### Computed effective hole mass, volume per atom and effective electron mass: crystals that contain zirconium

We calculated the effective hole mass, volume per atom and effective electron mass for 11 crystals that contain zirconium and collected the results in the table below. The method was WC, and the program was SIESTA. Note for beginners: the mean atomic mass was obtained from the chemical formula alone, not from the calculations.

| crystal | hole mass (mₑ) | volume per atom (Å³) | mean atomic mass (u) | electron mass (mₑ) |
|---|---|---|---|---|
| ZrSe2 (Pca2_1) | 0.28 | 22.60 | 83.06 | 1.27 |
| SrZr2PbO6 (Cmmm) | 0.52 | 13.90 | 57.33 | 0.60 |
| ZrTiPb2O6 (R3m) | 0.54 | 13.30 | 64.95 | 0.96 |
| Sr2ZrSnO6 (Fm-3m) | 1.22 | 13.87 | 48.12 | 0.38 |
| SrZrO3 (R3m) | 1.30 | 14.18 | 45.37 | 0.60 |
| KLaZr2O6 (Amm2) | 1.37 | 14.04 | 45.64 | 0.60 |
| Mg2ZrO4 (spinel) | 1.75 | 11.63 | 29.12 | 0.39 |
| ZrTiSi2N4O2 (P1) | 1.83 | 14.40 | 28.33 | 2.42 |
| ZrHfTiGeO8 (Pmmm) | 1.85 | 11.31 | 43.18 | 0.39 |
| Zr2TiSiO8 (I-4) | 2.24 | 10.26 | 32.20 | 2.13 |
| ZrTi2SnO8 (I-4) | 2.54 | 10.78 | 36.14 | 1.11 |

We also compared the effective electron mass with the effective hole mass, but in this table the two showed no clear relation. Calculations like these did not tell us whether all of these crystals can actually be made. Some of them exist only on paper.